## The elastic constant C12 and maximum zone-centre phonon frequency without LO shift of crystals of space group I-42m

The 13 crystals of space group I-42m in the table below were calculated with PET-OMAD-S in UPET 0.3.1, and for each we give the elastic constant C12 and maximum zone-centre phonon frequency without LO shift.

| crystal | C12 (GPa) | max. phonon at Γ, no LO shift (cm⁻¹) |
|---|---|---|
| GaInCu2S4 | 69.3 | 351.3 |
| InB3P4 | 81.6 | 730.6 |
| NbCu3Te4 | 57.0 | 242.3 |
| Na2CdSnTe4 | 22.6 | 188.6 |
| Mg2AlCuSe4 | 47.3 | 340.5 |
| CaLi2PbO4 | 49.7 | 535.7 |
| Al4SbAs2P | 48.8 | 404.0 |
| Cu3PS4 | 78.1 | 459.5 |
| Mg2AlAgSe4 | 45.9 | 343.6 |
| Ag3PS4 | 58.3 | 477.5 |
| LiZn2InSe4 | 37.5 | 388.8 |
| CdAg2SiSe4 | 48.1 | 397.3 |
| ZnCu2GeTe4 | 44.7 | 218.8 |

InB3P4 has the highest maximum zone-centre phonon frequency without LO shift in the table, at 730.6 cm⁻¹, and Na2CdSnTe4 has the lowest maximum zone-centre phonon frequency without LO shift, at 188.6 cm⁻¹. Broadly, where the maximum zone-centre phonon frequency without LO shift is higher, the elastic constant C12 is higher too.

The trend does not hold for LiZn2InSe4 and NbCu3Te4. Although the maximum zone-centre phonon frequency without LO shift of LiZn2InSe4 is higher (388.8 cm⁻¹ versus 242.3 cm⁻¹), its elastic constant C12 (37.5 GPa) is lower than that of NbCu3Te4 (57.0 GPa). A second exception is CaLi2PbO4, which has a higher maximum zone-centre phonon frequency without LO shift than GaInCu2S4 (535.7 cm⁻¹ against 351.3 cm⁻¹), yet its elastic constant C12 is lower than that of GaInCu2S4 (49.7 GPa against 69.3 GPa). Splitting the table, we find a mean maximum zone-centre phonon frequency without LO shift of 216.6 cm⁻¹ for the 3 crystals that contain tellurium and of 442.9 cm⁻¹ for all others.